**Density and band gap for a set of crystals of space group R3m that contain oxygen**

The table below lists the density and band gap of 10 crystals of space group R3m that contain oxygen. All values were calculated with PBE in the unnamed code.

```
crystal     density (g/cm³)  band gap (eV)
In2CO                 6.245            0.0
CaMg2HgO4             6.085            1.2
Sc2CO                 3.212            1.1
Al2CO                 2.924            0.0
SrZrO3                5.161            3.5
ZrHf2SiO8             8.066            2.5
Al2O3                 3.637            4.0
Zn2In2CdO6            6.142            0.4
PbTiO3                7.775            2.5
Ga2CO                 5.428            0.0
```

We find no clear connection between the band gap and the density for these crystals. Of all entries, ZrHf2SiO8 shows the highest density, at 8.066 g/cm³, while Al2CO shows the lowest density, at 2.924 g/cm³. The density increases at each step of the series Al2CO 2.924 g/cm³, Ga2CO 5.428 g/cm³, In2CO 6.245 g/cm³, in which one element moves down its group while the rest stays the same.